Sheets that contain gallium: minimum direct gap and energy above the bulk

The following 15 sheets that contain gallium were calculated with PBE+D3(BJ) in VASP, and the table reports their minimum direct gap and energy above the bulk.

<table>
<tr><th>crystal</th><th>form</th><th>minimum direct gap (eV)</th><th>energy above the bulk (J/m²)</th></tr>
<tr><td>LiGaCl4</td><td>single layer</td><td>3.3</td><td>0.20</td></tr>
<tr><td>Ga4N3Cl3</td><td>2 layers</td><td>1.6</td><td>0.26</td></tr>
<tr><td>Ga4TeSe3</td><td>2 layers</td><td>1.3</td><td>0.29</td></tr>
<tr><td>Ga6SeS5</td><td>single layer</td><td>2.4</td><td>0.29</td></tr>
<tr><td>Ga2In2Se3S</td><td>single layer</td><td>1.9</td><td>0.30</td></tr>
<tr><td>AlGaTe2</td><td>single layer</td><td>2.2</td><td>0.30</td></tr>
<tr><td>GaSe</td><td>single layer</td><td>2.1</td><td>0.30</td></tr>
<tr><td>ZnGa2S4</td><td>single layer</td><td>1.4</td><td>0.30</td></tr>
<tr><td>Ga5In3Se8</td><td>single layer</td><td>1.7</td><td>0.30</td></tr>
<tr><td>Ga2In2TeSe3</td><td>2 layers</td><td>0.9</td><td>0.31</td></tr>
<tr><td>GaTlSeS</td><td>single layer</td><td>0.4</td><td>0.33</td></tr>
<tr><td>GaInSe3</td><td>single layer</td><td>0.5</td><td>0.37</td></tr>
<tr><td>Ga3TlGe4Te4</td><td>single layer</td><td>0.4</td><td>0.37</td></tr>
<tr><td>GaB3AsN3</td><td>single layer</td><td>0.7</td><td>0.42</td></tr>
<tr><td>GaSb3Te2Se4</td><td>single layer</td><td>0.7</td><td>0.46</td></tr>
</table>

A larger minimum direct gap usually goes with a lower energy above the bulk in this table. A case that does not fit is the comparison of AlGaTe2 (minimum direct gap 2.2 eV, energy above the bulk 0.30 J/m²) with Ga4N3Cl3 (minimum direct gap 1.6 eV, energy above the bulk 0.26 J/m²), where the larger minimum direct gap is accompanied by a higher energy above the bulk. A further exception is Ga2In2Se3S compared with Ga4TeSe3: the minimum direct gap of Ga2In2Se3S is larger (1.9 eV against 1.3 eV), yet its energy above the bulk is higher (0.30 J/m² against 0.29 J/m²).